Point defects in crystals that contain selenium: change in volume per atom and distance to the site's neighbours

Listed below are change in volume per atom and distance to the site's neighbours of 13 point defects in crystals that contain selenium. All values were calculated with PBEsol using VASP.

```
crystal,crystal structure,defect,change in volume (%),mean distance to neighbours (Å)
BeCdTeSe,P3m1,25% Sb,1.83,2.363
InCuSe2,I-42d,25% Si,-2.24,2.458
Hg2TeSe,P3m1,"Al-doped, cell of 36 atoms",-0.34,2.515
MgCd4Te2Se3,Cm,"Ga-doped, cell of 30 atoms",-0.28,2.601
ZrSe2,P2_1/c,12.5% Ta,-2.06,2.649
CdCuSe2,R3m,7.14% Cl,1.54,2.715
MgHgSe2,P3m1,5.56% Sb,1.18,2.744
Cd5Se4S,R3m,"Sb-doped, cell of 30 atoms",1.65,2.817
Zn3CdTe2Se2,Cmm2,"Sb-doped, cell of 32 atoms",0.52,2.890
Sn2Pb3Se3S2,Cm,"Bi-doped, cell of 30 atoms",-0.30,2.914
CdHgTeSe,P3m1,25% Cl,2.68,2.914
Sn2TeSe,R-3m,"S-doped, cell of 28 atoms",-0.71,2.919
CdPb3Se4,R-3m,"In-doped, cell of 32 atoms",-0.86,2.937
```

In-doped CdPb3Se4 has the largest distance to the site's neighbours in the table, 2.937 Å. The smallest belongs to BeCdTeSe with 25% Sb, with 2.363 Å. Distance to the site's neighbours and change in volume per atom show no clear relation in this table.